Table of outward shift of the neighbours and maximum shift of a host atom for point defects in crystals that contain silver

Below are calculated values of outward shift of the neighbours and maximum shift of a host atom for 9 point defects in crystals that contain silver. The calculations used PBEsol in VASP.

| crystal | crystal structure | defect | mean outward shift of neighbours (Å) | max. shift of a host atom (Å) |
|---|---|---|---|---|
| Ta3Ag | Pm-3n | Ta-on-Ag antisite, cell of 32 atoms | −0.02 | 0.017 |
| Ag | P6_3/mmc | Ag vacancy (site 1 of 2), cell of 35 atoms | −0.03 | 0.034 |
| Li2InAg | F-43m | Li-on-In antisite, cell of 32 atoms | −0.03 | 0.060 |
| Mg2AgPt | P4/mmm | Pt vacancy, cell of 31 atoms | −0.03 | 0.079 |
| SrAg2Si2 | I4/mmm | Ag-on-Si antisite, cell of 25 atoms | 0.16 | 0.177 |
| InAg2Sn | P4/mmm | In vacancy, cell of 31 atoms | −0.09 | 0.224 |
| AgAsS2 | R-3 | S-on-As antisite, cell of 24 atoms | 0.09 | 0.433 |
| Ag5Pb2O6 | P-31m | O vacancy, cell of 25 atoms | −0.23 | 0.541 |
| AgSe | zinc blende | Se vacancy, cell of 31 atoms | 0.68 | 0.677 |

These data show no clear trend of outward shift of the neighbours with maximum shift of a host atom. The largest outward shift of the neighbours here is 0.68 Å, for the Se vacancy in AgSe. The smallest is −0.23 Å, for the O vacancy in Ag5Pb2O6.